**Results for crystals of two elements: density of states near the Fermi level and Fermi velocity**

The table lists the density of states near the Fermi level and Fermi velocity of 14 crystals of two elements, calculated with PBEsol in FLEUR. The geometries come from an earlier relaxation with PBE. The column of mean atomic mass is derived from the formula rather than calculated.

| crystal | structure | mean atomic mass (u) | DOS within 0.2 eV of the Fermi level (states/eV per atom) | mean Fermi velocity (×10⁵ m/s) |
|---|---|---|---|---|
| SiPb | rock salt | 117.64 | 0.588 | 13.328 |
| Zn3Cd | Pmm2 | 77.14 | 0.269 | 11.006 |
| MgHg2 | I4/mmm | 141.83 | 0.283 | 10.277 |
| GaAs | rock salt | 72.32 | 0.577 | 9.401 |
| ZrOs | CsCl type | 140.73 | 0.201 | 9.145 |
| CaIn | CsCl type | 77.45 | 0.500 | 8.760 |
| YO | rock salt | 52.45 | 0.405 | 8.459 |
| NbMo | CsCl type | 94.43 | 0.585 | 8.397 |
| InS | rock salt | 73.44 | 0.509 | 7.561 |
| AlRu | CsCl type | 64.03 | 0.820 | 5.424 |
| TiGa | P4/mmm | 58.80 | 0.732 | 4.152 |
| LaZn | CsCl type | 102.14 | 1.066 | 4.043 |
| CrB2 | P6/mmm | 24.54 | 0.765 | 2.817 |
| CoO | rock salt | 37.47 | 1.935 | 1.109 |

Where the Fermi velocity is higher, the density of states near the Fermi level is mostly lower. A counterexample is SiPb, whose Fermi velocity of 13.328 ×10⁵ m/s is higher than the 8.459 ×10⁵ m/s of YO, while its density of states near the Fermi level, 0.588 states/eV per atom, is higher than the 0.405 states/eV per atom found for YO.